**Maximum shift of a host atom, defect formation energy and outward shift of the neighbours of point defects in crystals that contain lithium from calculation**

For 9 point defects in crystals that contain lithium I calculated the maximum shift of a host atom, defect formation energy and outward shift of the neighbours with PBE, running the calculations in VASP. The results are in the table that follows.

```
crystal	crystal structure	defect	max. shift of a host atom (Å)	defect formation energy (eV)	mean outward shift of neighbours (Å)
Li2AlPd	F-43m	Pd-on-Al antisite, cell of 32 atoms	0.119	0.34	0.012
LiMg2Pt	R-3m	Mg-on-Pt antisite, +2% biaxial strain in the (111) plane, cell of 32 atoms	0.163	2.70	0.157
LiAg3O2	Ibam	Ag vacancy (8-fold site), cell of 23 atoms	0.142	0.70	0.126
LiIn2Pt	Heusler	Li vacancy, cell of 31 atoms	0.089	0.32	-0.089
NaLiTa2O6	R3	Na-on-Li antisite, cell of 40 atoms	0.122	0.34	0.071
LiPd2Sn	Heusler	Sn-on-Li antisite, cell of 32 atoms	0.098	1.35	-0.012
LiMgH3	R3c	Mg-on-Li antisite, cell of 70 atoms	0.112	2.22	-0.024
LiAl2Rh	I4/mmm	Al-on-Li antisite, +2% biaxial strain in the (001) plane, cell of 32 atoms	0.084	0.88	0.020
LiH2N	I-4	H vacancy (site 1 of 2), cell of 31 atoms	0.446	2.40	0.051
```

Crystals with a larger maximum shift of a host atom mostly have a larger outward shift of the neighbours as well. The Mg-on-Li antisite in LiMgH3 and the Al-on-Li antisite in LiAl2Rh go against this: with 0.112 Å against 0.084 Å, the Mg-on-Li antisite in LiMgH3 has the larger maximum shift of a host atom, while its outward shift of the neighbours (-0.024 Å) is smaller than that of the Al-on-Li antisite in LiAl2Rh (0.020 Å).